### Table: ionisation energy and electron affinity for films that contain oxygen

Below are 12 films that contain oxygen with their ionisation energy and electron affinity. The values were calculated with HSE06@PBE, using GPAW 26.7.0. The crystal structures had been relaxed with PBEsol before these calculations.

```
crystal          crystal structure                    film  ionisation energy (eV)  electron affinity (eV)
Sn3PbO8(010)                  Cmmm                  10.3 Å                   8.420                    7.03
In2O3(0001)                   R-3c                   7.3 Å                   7.904                    4.90
AlPO4(100)                     I-4                  10.1 Å                   9.739                    3.98
MgTaNbO6(100)              P-42_1m                   9.5 Å                   9.216                    4.35
LaLuY2O6(11-20)               P3m1                   7.4 Å                   5.516                    1.24
Li2PdO2(010)                  Immm                   3.8 Å                   5.054                    2.05
MgAs2O6(100)              P4_2/mnm                   6.7 Å                   9.732                    5.83
Si5Se2O8(10-10)                  –  7 Å, Se at the surface                   6.835                    4.28
HfO2(010)                 P2_12_12                   7.7 Å                   5.004                    1.54
Nb2O5(100)                    C2/m                  12.9 Å                   7.005                    3.63
Zn2CdO3(010)                  Imm2                  20.0 Å                   7.466                    5.74
GeO2(001)                   rutile                   4.3 Å                   8.280                    6.14
```

In most cases, the crystal with the higher ionisation energy also has the larger electron affinity. Compare AlPO4(100) with Zn2CdO3(010): ionisation energy 9.739 eV against 7.466 eV, electron affinity 3.98 eV against 5.74 eV. The ionisation energy of AlPO4(100) is higher, and still its electron affinity is smaller. The ionisation energy ranges from 5.004 eV for HfO2(010) to 9.739 eV for AlPO4(100).